Calculated density and volume per atom for crystals that contain selenium

The density and volume per atom of 13 crystals that contain selenium were calculated with PBE in VASP and are gathered in the table that follows. No calculation lies behind the mean atomic mass, which is determined by the composition given in the formula.

```
crystal    structure  mean atomic mass (u)  density (g/cm³)  volume per atom (Å³)
Mg7Se             P1                  31.1            2.205                  23.4
YMg2CdSe        Cmcm                  65.8            4.167                  26.2
Zn3Se      ReO3 type                  68.8            2.863                  39.9
AsSe2       fluorite                  77.6            5.416                  23.8
Cd3SeS2       P6_3mc                  80.1            4.816                  27.6
SnSe3     Cu3Au type                  88.9            6.380                  23.1
Sb2Se3          Cmmm                  96.1            3.720                  42.9
BiSe4         I4/mmm                 105.0            6.327                  27.6
BiSe4          Fd-3m                 105.0            6.127                  28.4
PdPt2Se3      P6/mmm                 122.2            9.312                  21.8
Pt2Se3         P-3m1                 125.4            9.695                  21.5
Bi2Se3        P4/mmm                 131.0            5.840                  37.2
SnPb3Se4      I4/mmm                 132.0            7.425                  29.5
```

At 9.695 g/cm³, the density of Pt2Se3 is the highest listed, whereas that of Mg7Se, at 2.205 g/cm³, is the lowest. There is a broad tendency for the density to follow the mean atomic mass, so that a higher mean atomic mass mostly comes with a higher density.

Not every pair follows it, however. For Sb2Se3 the mean atomic mass is 96.1 u and for AsSe2 it is 77.6 u, so Sb2Se3 has the higher mean atomic mass, but its density of 3.720 g/cm³ is lower than the 5.416 g/cm³ found for AsSe2. Since density is mean atomic mass over volume per atom, the larger volume per atom of Sb2Se3, 42.9 Å³ compared with 23.8 Å³ in AsSe2, outweighs its heavier atoms and makes it the less dense crystal.